# Band gaps of crystals of space group R3m that contain oxygen

VASP calculations at the HSEsol level were carried out for 10 crystals of space group R3m that contain oxygen, and the resulting band gaps are tabulated below. The crystal structures were relaxed beforehand with PBEsol. The column of mean atomic masses is taken from the formulas and does not stem from the calculations.

```
crystal	band gap (eV)	mean atomic mass (u)
KNbO3	3.44	36
ScZnAlO4	4.13	29
ScZnInO4	3.41	41
NaHO	5.17	13
BaSrHf2O6	5.14	68
BaSrTi2O6	3.45	42
Li2Mg2CO	0.00	15
ZnAlInO4	3.54	39
BaSrZr2O6	4.79	50
SrTiO3	3.36	37
```

The values in the table give no indication of a clear link between the band gap and the mean atomic mass. The band gap ranges from 0.00 eV for Li2Mg2CO to 5.17 eV for NaHO. Although NaHO and BaSrHf2O6 have almost equal band gaps, 5.17 eV and 5.14 eV, their mean atomic masses are clearly different, at 13 u and 68 u. When one element is replaced by its heavier group homologues, as in BaSrTi2O6 3.45 eV, BaSrZr2O6 4.79 eV, BaSrHf2O6 5.14 eV, the band gap is found to increase at each step.